## Point defects in crystals that contain tellurium: calculated outward shift of the neighbours and maximum shift of a host atom

Here we gather the calculated outward shift of the neighbours and maximum shift of a host atom of 15 point defects in crystals that contain tellurium. Every value was obtained with r2SCAN+rVV10 using the unnamed code.

| crystal | crystal structure | defect | mean outward shift of neighbours (Å) | max. shift of a host atom (Å) |
|---|---|---|---|---|
| WMoTe3S | P3m1 | S-on-W antisite, cell of 24 atoms | 0.129 | 0.25 |
| MgMnTeO6 | P312 | O vacancy, cell of 26 atoms | 0.053 | 0.25 |
| Sn2TeSeS2 | P3m1 | Se-on-S antisite (site 1 of 4), cell of 36 atoms | 0.042 | 0.04 |
| Ga2GeSb2Te7 | P3m1 | Te vacancy (site 1 of 7), cell of 35 atoms | 0.023 | 0.24 |
| W3MoTe4Se4 | Pm | Mo-on-W antisite (next to 2 Se, 4 Te and 2 W), cell of 24 atoms | 0.001 | 0.02 |
| MoTeS | Cm | S vacancy (site 2 of 3), cell of 26 atoms | −0.004 | 0.07 |
| SnPb5Te4S2 | Pm | Pb-on-Te antisite (site 3 of 4), cell of 24 atoms | −0.013 | 0.10 |
| Mo2Te3Se | P3m1 | Te vacancy (site 3 of 3), cell of 23 atoms | −0.040 | 0.06 |
| ScGeSbTe4 | R3m | Te vacancy (next to 3 Sb and 3 Sc), cell of 27 atoms | −0.049 | 0.23 |
| W4Te7Se | Cm | Se-on-Te antisite (site 3 of 7), cell of 24 atoms | −0.055 | 0.06 |
| ReMo3Te8 | Pmm2 | Te vacancy (site 4 of 4), cell of 23 atoms | −0.076 | 0.12 |
| InGe2SbTe5 | P3m1 | Ge vacancy (site 2 of 2), cell of 35 atoms | −0.096 | 0.20 |
| WMo3Te7S | Cm | Te vacancy (site 3 of 7), cell of 23 atoms | −0.099 | 0.13 |
| Ge2Sb4Te7Se | Cm | Te vacancy (site 5 of 7), cell of 27 atoms | −0.167 | 0.38 |
| Sc2Ge2Te5 | P-3m1 | Te vacancy (next to 3 Ge and 3 Sc), cell of 35 atoms | −0.199 | 0.65 |

Of all the crystals in the table, the Te vacancy in Sc2Ge2Te5 has the largest maximum shift of a host atom, at 0.65 Å, whereas the Mo-on-W antisite in W3MoTe4Se4 has the smallest maximum shift of a host atom, at 0.02 Å. In this table, the outward shift of the neighbours and the maximum shift of a host atom show no clear relation to each other. The 5 crystals that contain germanium have a mean maximum shift of a host atom of 0.34 Å, compared with 0.11 Å for the remaining ones.